### Fermi velocities of crystals of two elements

10 crystals of two elements were calculated with PBEsol in Elk. The table gives their Fermi velocities. All geometries come from a prior relaxation with PBE. The column of mean atomic mass was taken from the formulas, not computed.

| crystal | mean atomic mass (u) | mean Fermi velocity (×10⁵ m/s) |
|---|---|---|
| SnP (I4mm) | 74.84 | 13.13 |
| SiC (WC type) | 20.05 | 10.80 |
| GaSb (P4/mmm) | 95.74 | 10.18 |
| AlCu (WC type) | 45.26 | 8.51 |
| MgB2 (P6/mmm) | 15.31 | 8.39 |
| Au3Pd (Cu3Au type) | 174.33 | 7.99 |
| WN (WC type) | 98.92 | 7.01 |
| RuMo (R-3m) | 98.51 | 5.33 |
| Ge3Pb (P3m1) | 106.27 | 4.23 |
| GdBi (rock salt) | 183.12 | 1.46 |

As a rule, the entries with higher mean atomic masses show lower Fermi velocities. SnP and MgB2 go against this: SnP has the higher mean atomic mass (74.84 u against 15.31 u), yet its Fermi velocity is higher, 13.13 ×10⁵ m/s against 8.39 ×10⁵ m/s.